Refractive index and mean nearest-neighbour distance of crystals of space group Cm

The table that follows gathers 9 crystals of space group Cm together with their refractive index and mean nearest-neighbour distance. The values are not measured but calculated, with PBEsol as implemented in the unnamed code.

| crystal | long-wavelength refractive index | mean nearest-neighbour distance (Å) |
|---|---|---|
| K2Li3TlI3Br3 | 1.98 | 2.98 |
| Mg2Cd2Se3S | 2.39 | 2.53 |
| MgCdTe2 | 2.63 | 2.79 |
| Sc2GeSnO7 | 1.99 | 1.88 |
| Y2ScBN4 | 2.46 | 1.79 |
| AlGa2BN4 | 2.35 | 1.74 |
| MgCdS2 | 2.25 | 2.46 |
| Mg4BeCdTe6 | 2.52 | 2.64 |
| Mg2PbTe2Se | 2.72 | 2.73 |

The mean nearest-neighbour distance ranges from 1.74 Å for AlGa2BN4 to 2.98 Å for K2Li3TlI3Br3. Between mean nearest-neighbour distance and refractive index the table shows no evident connection. Some of these crystals exist only on paper, and calculations of this kind cannot settle whether all of them can be made.